### Distance to the site's neighbours and change in volume per atom of point defects in crystals that contain tellurium

The table below gives the distance to the site's neighbours and change in volume per atom for 18 point defects in crystals that contain tellurium. All numbers come from PBEsol calculations run in VASP 6.6.1.

| crystal | crystal structure | defect | mean distance to neighbours (Å) | change in volume (%) |
|---|---|---|---|---|
| Cd2Hg5Te7 | R3m | 20% In | 2.885 | 2.352 |
| GaIn2Te3 | P-3m1 | Sn-doped, cell of 24 atoms | 3.070 | 2.146 |
| Mg2Zn4Te3S3 | P3m1 | Cl-doped, cell of 36 atoms | 2.663 | 1.869 |
| AlAgTe2 | Pm | 25% Cd | 2.889 | 1.246 |
| Sr2NiTeO6 | I4/m | Ba-doped, cell of 30 atoms | 2.728 | 1.229 |
| HgCdTe2 | R3m | 14.3% In | 2.840 | 1.193 |
| Bi4TeSe | P-3m1 | 16.7% Br | 3.376 | 1.000 |
| Hg2TeS | R3m | In-doped, cell of 28 atoms | 2.705 | 0.755 |
| CuBiTeO | P4/nmm | Pt-doped, cell of 32 atoms | 2.731 | 0.566 |
| MgMnTeSe | Cm | Ga-doped, cell of 32 atoms | 2.840 | 0.552 |
| Ni3TeO6 | R3 | Al-doped, cell of 40 atoms | 1.949 | 0.091 |
| Sr2CuTeO6 | I4/m | 3.33% N | 1.980 | 0.038 |
| TlMo3Te3 | P6_3/m | Cd-doped, cell of 28 atoms | 3.506 | -0.444 |
| ZnCu2GeTe4 | I-4 | 25% Co, +0.8% biaxial strain in the (001) plane | 2.461 | -0.466 |
| ZrGeTe | P4/nmm | 25% Hf | 2.919 | -0.557 |
| Cd2TeSe | R3m | S-doped, cell of 28 atoms | 2.574 | -0.876 |
| MgTe | wurtzite | As-doped, cell of 36 atoms | 2.575 | -1.178 |
| InTe | I4/mcm | Sb-doped, cell of 32 atoms | 3.395 | -2.042 |

There is no obvious pattern linking the change in volume per atom to the distance to the site's neighbours in these data. A mean distance to the site's neighbours of 2.347 Å is found for the 4 crystals that contain oxygen. The remaining crystals give a mean of 2.907 Å.